For 8 crystals of space group Pmm2, the table gives the formation energy, bulk modulus and estimated Vickers hardness that CP2K yields at the LDA level.

```
crystal        formation energy (eV/atom)  bulk modulus (GPa)  estimated Vickers hardness (GPa)
Al3BAs2P2                         -0.3116               92.49                                 8
Si7Sn                              0.0599               87.89                                 9
In3BAs2P2                         -0.0160               73.79                                 5
SiGe2Sn                            0.0822               68.04                                 7
Al2In2SbAsP2                      -0.2965               67.80                                 5
GaInSbAs                          -0.1582               56.83                                 5
AlGaIn2Sb2As2                     -0.1884               56.58                                 4
GaIn3Sb2As2                       -0.1417               54.12                                 4
```

The table places Al3BAs2P2 at the top in bulk modulus, with 92.49 GPa, and GaIn3Sb2As2 at the bottom, with 54.12 GPa. Crystals with a higher bulk modulus mostly have a higher estimated Vickers hardness as well. One exception involves Al3BAs2P2 and Si7Sn. The bulk modulus of Al3BAs2P2 is higher (92.49 GPa against 87.89 GPa), but its estimated Vickers hardness is lower (8 GPa against 9 GPa). The 3 crystals that contain gallium have a mean bulk modulus of 55.84 GPa, the others one of 78.00 GPa.